We calculated the mean nearest-neighbour distances of 6 crystals of four elements with PBEsol, using Quantum ESPRESSO 7.5, and collect the results in the table below. The column for the mean atomic mass contains values derived from the chemical formulae, not from the calculations. Not every crystal treated here is necessarily one that can be made, since calculations of this kind do not show this, and some exist only on paper.

\begin{tabular}{lrrr}
\hline
crystal & structure & mean atomic mass (u) & mean nearest-neighbour distance (Å) \\
\hline
MgHg2Te2S & Imm2 & 118.8 & 2.66 \\
CsSnI2Br & P4/mmm & 117.1 & 3.22 \\
Al3In5Sb6P2 & Pm & 90.5 & 2.60 \\
CsCuSnN2 & P-4m2 & 68.6 & 2.34 \\
SrZr2PbO6 & Amm2 & 57.3 & 2.15 \\
CsLiNb2S6 & R32 & 51.8 & 2.51 \\
\hline
\end{tabular}

The mean nearest-neighbour distance and the mean atomic mass are positively correlated: where the mean nearest-neighbour distance is larger, the mean atomic mass is usually higher too. Comparing CsSnI2Br and MgHg2Te2S shows a deviation from this behaviour, since CsSnI2Br combines a larger mean nearest-neighbour distance (3.22 Å against 2.66 Å) with a mean atomic mass that is lower (117.1 u against 118.8 u). Among the crystals considered, CsSnI2Br has the largest mean nearest-neighbour distance (3.22 Å), whereas SrZr2PbO6 has the smallest mean nearest-neighbour distance (2.15 Å).